Point defects in crystals that contain oxygen, calculated distance to the site's neighbours, change in volume per atom and substitution energy

Below are distance to the site's neighbours, change in volume per atom and substitution energy for 8 point defects in crystals that contain oxygen. These are calculated values, obtained with MACE-MPA-0+D3(BJ) in MACE.

| crystal | crystal structure | defect | mean distance to neighbours (Å) | change in volume (%) | substitution energy (eV) |
|---|---|---|---|---|---|
| Mg2GeO4 | spinel | Sn-doped, cell of 56 atoms | 1.975 | 1.406 | 0.6 |
| HgO | Pnma | Br-doped, cell of 32 atoms | 2.699 | 7.552 | 0.7 |
| MgZnO2 | P4/mmm | In-doped, +3% biaxial strain in the (001) plane, cell of 32 atoms | 2.187 | 1.610 | 1.0 |
| Al3InO6 | R3 | Si-doped, cell of 40 atoms | 1.835 | -0.249 | 1.8 |
| Nb4Ag2O11 | R3c | Cl-doped, cell of 34 atoms | 2.603 | 3.655 | 3.1 |
| SiGeO4 | C222_1 | Bi-doped, cell of 24 atoms | 2.132 | 7.314 | 3.3 |
| Ga2O3 | C2/m | Rh-doped, cell of 30 atoms | 2.054 | 0.933 | 3.5 |
| Li16Nb2N8O | R-3 | Pb-doped, cell of 27 atoms | 2.778 | 16.783 | 3.8 |

Crystals with a larger change in volume per atom mostly have a larger distance to the site's neighbours as well. Compare Sn-doped Mg2GeO4 with Rh-doped Ga2O3. The change in volume per atom is 1.406 % for Sn-doped Mg2GeO4 and 0.933 % for Rh-doped Ga2O3. The distance to the site's neighbours is 1.975 Å for Sn-doped Mg2GeO4 and 2.054 Å for Rh-doped Ga2O3, so Sn-doped Mg2GeO4 has the smaller distance to the site's neighbours despite its larger change in volume per atom. The largest distance to the site's neighbours is found for Pb-doped Li16Nb2N8O, with 2.778 Å. The smallest is found for Si-doped Al3InO6, with 1.835 Å.

The defects are neutral. Their energies are for atoms exchanged with the pure elements.